**Mean nearest-neighbour distance and density of crystals of space group Pm**

PET-OMAD-S calculations in UPET supplied the mean nearest-neighbour distance and density of the 12 crystals of space group Pm in the following table. The mean atomic mass is fixed by the composition and is not an outcome of the calculations.

| crystal | mean atomic mass (u) | mean nearest-neighbour distance (Å) | density (g/cm³) |
|---|---|---|---|
| Al3GaSb2AsP | 62.51 | 2.466 | 4.2 |
| MgZn3O4 | 35.56 | 1.970 | 5.0 |
| SiGeSnN4 | 39.35 | 1.816 | 5.0 |
| SiGeSn2 | 84.53 | 2.531 | 5.1 |
| TiNbMo2Si8 | 46.45 | 2.535 | 5.6 |
| Mg2Hg2Te3Se | 113.95 | 2.700 | 5.8 |
| Ti2Mo2Si3Ge | 55.56 | 2.545 | 6.2 |
| Cd2Hg2TeSe2S | 117.95 | 2.613 | 6.8 |
| Cd6Sn2TeSe7 | 99.52 | 2.819 | 6.9 |
| NiPd4Pt3Si8 | 80.89 | 2.398 | 9.4 |
| Hf4Ti2C3N3 | 73.98 | 2.195 | 11.0 |
| Ti5Ir6Mo | 124.05 | 2.612 | 14.1 |

Of the crystals in the table, Cd6Sn2TeSe7 has the largest mean nearest-neighbour distance, at 2.819 Å, and SiGeSnN4 the smallest, at 1.816 Å. On the whole, the mean atomic mass is higher where the mean nearest-neighbour distance is larger. A departure from this is found for TiNbMo2Si8 and NiPd4Pt3Si8. Although the mean nearest-neighbour distance of TiNbMo2Si8 is larger (2.535 Å versus 2.398 Å), its mean atomic mass is lower (46.45 u versus 80.89 u). Cd6Sn2TeSe7 and Ti5Ir6Mo likewise depart from the tendency. With 2.819 Å against 2.612 Å, Cd6Sn2TeSe7 has the larger mean nearest-neighbour distance, but its mean atomic mass (99.52 u) is lower than that of Ti5Ir6Mo (124.05 u). With nearly equal mean nearest-neighbour distance, 2.531 Å for SiGeSn2 and 2.535 Å for TiNbMo2Si8, the two crystals differ clearly in mean atomic mass: 84.53 u against 46.45 u.